## Lattice parameter b, lattice parameter c and Fermi velocity: crystals of space group Imm2 that contain nitrogen

Each of the 8 crystals of space group Imm2 that contain nitrogen in this table has its lattice parameter b, lattice parameter c and Fermi velocity given, calculated with PBE in Quantum ESPRESSO 7.5.

```
crystal  b (Å)  c (Å)  mean Fermi velocity (×10⁵ m/s)
TaWN2     5.77   5.04                            5.37
TaMoN2    5.73   5.03                            4.87
VWN2      5.52   4.87                            3.85
AlWN2     5.57   4.99                            3.85
Nb2CN     5.73   5.21                            3.35
CrWN2     5.50   4.84                            2.57
TiTaN2    5.59   5.07                            2.49
TaCrN2    5.50   4.88                            2.24
```

Crystals with a larger lattice parameter b mostly have a higher Fermi velocity too. TiTaN2 and VWN2 go against this. TiTaN2 has the larger lattice parameter b, 5.59 Å to 5.52 Å, while its Fermi velocity of 2.49 ×10⁵ m/s is lower than the 3.85 ×10⁵ m/s of VWN2. Swapping one element for the next one down its group raises the Fermi velocity each time: TaCrN2 2.24 ×10⁵ m/s, TaMoN2 4.87 ×10⁵ m/s, TaWN2 5.37 ×10⁵ m/s. The Fermi velocity ranges from 2.24 ×10⁵ m/s for TaCrN2 up to 5.37 ×10⁵ m/s for TaWN2.